**Minimum direct gaps for a set of crystals that contain indium**

The table below lists the minimum direct gaps of 7 crystals that contain indium, as calculated with PBEsol+D3(BJ) in SIESTA. All structures used here had been relaxed beforehand, with PBE+D3(BJ). It should be kept in mind that the mean atomic mass depends only on the formula and is not a computed result.

| crystal | mean atomic mass (u) | minimum direct gap (eV) |
|---|---|---|
| In2B4P3N3 (Amm2) | 34.0 | 0.63 |
| GaInS2 (P-3m1) | 62.2 | 0.97 |
| GaInSeS (Cm) | 73.9 | 0.68 |
| Ga3In3Se4S2 (Cm) | 77.8 | 0.51 |
| InSe (R3m) | 96.9 | 0.26 |
| In8Te2Se5S (Pm) | 100.0 | 0.21 |
| InTe (R3m) | 121.2 | 0.18 |

The minimum direct gap ranges from 0.18 eV for InTe to 0.97 eV for GaInS2. On the whole, a larger minimum direct gap is accompanied by a lower mean atomic mass, though some exceptions occur. The trend does not hold for GaInS2 and In2B4P3N3: although GaInS2 has the larger minimum direct gap of the two (0.97 eV against 0.63 eV), its mean atomic mass of 62.2 u is higher than the 34.0 u of In2B4P3N3. The table may be divided into the 3 crystals that contain gallium and the others. The mean minimum direct gap is 0.72 eV in the first group and 0.32 eV in the second.